## Minimum direct gaps across crystals that contain lead

The rows hold 6 crystals that contain lead. Their minimum direct gaps are calculated values, obtained with PBEsol in GPAW 26.7.0. PBE was used for the relaxation that preceded these calculations. Unlike the other values, mean atomic mass is taken directly from the formula.

| crystal | structure | mean atomic mass (u) | minimum direct gap (eV) |
|---|---|---|---|
| PbTiO3 | cubic perovskite | 60.6 | 1.6 |
| Ba2TiPbO6 | Fm-3m | 62.6 | 1.2 |
| ZrTiPb2O6 | R3m | 64.9 | 2.7 |
| ZnHgPb6S8 | P2/m | 110.4 | 0.9 |
| ZnHgPb6Se8 | P2/m | 133.8 | 0.7 |
| ZnHgPb6Te8 | P2/m | 158.1 | 0.5 |

Where the mean atomic mass is higher, the minimum direct gap is mostly smaller. ZrTiPb2O6 and PbTiO3 go against this. ZrTiPb2O6 has the higher mean atomic mass (64.9 u against 60.6 u) but the larger minimum direct gap (2.7 eV against 1.6 eV). The minimum direct gap ranges from 0.5 eV for ZnHgPb6Te8 to 2.7 eV for ZrTiPb2O6. Of the crystals, 3 contain oxygen. Their mean minimum direct gap is 1.8 eV, against 0.7 eV for the others.